The data cover 9 point defects in crystals that contain indium. For each one the table gives the distance to the site's neighbours and substitution energy. We calculated them with r2SCAN, using the unnamed plane-wave code.

\begin{tabular}{lrrrr}
\hline
crystal & crystal structure & defect & mean distance to neighbours (Å) & substitution energy (eV) \\
\hline
Mg2InAgTe4 & I-42m & Si-doped, cell of 32 atoms & 2.683 & 2.170 \\
InCuO2 & C2/m & Cd-doped, +0.75\% biaxial strain in the (11-20) plane, cell of 36 atoms & 2.116 & 0.243 \\
In2Pt & antifluorite & Sn-doped, cell of 24 atoms & 2.981 & 1.917 \\
GaInSbAs & Pmm2 & Si-doped, cell of 32 atoms & 2.537 & 1.326 \\
NaIn2TlC2 & P-6m2 & Cd-doped, cell of 24 atoms & 3.635 & 0.584 \\
GaIn3AsP3 & Cm & Cd-doped, cell of 32 atoms & 2.553 & 1.069 \\
Zr3AlIn2 & P4/mmm & Tl-doped, cell of 24 atoms & 3.064 & 0.862 \\
InCuTe2 & I-42d & Cd-doped, cell of 32 atoms & 2.821 & 0.273 \\
In4CdSb4S & R3m & Ge-doped, cell of 30 atoms & 2.616 & 1.100 \\
\hline
\end{tabular}

The distance to the site's neighbours does not follow the substitution energy in any clear way in these data. The substitution energy is highest for Si-doped Mg2InAgTe4 and lowest for Cd-doped InCuO2. The values are 2.170 eV and 0.243 eV. All defects carry no charge. Atoms are exchanged with the pure elements when computing the energies.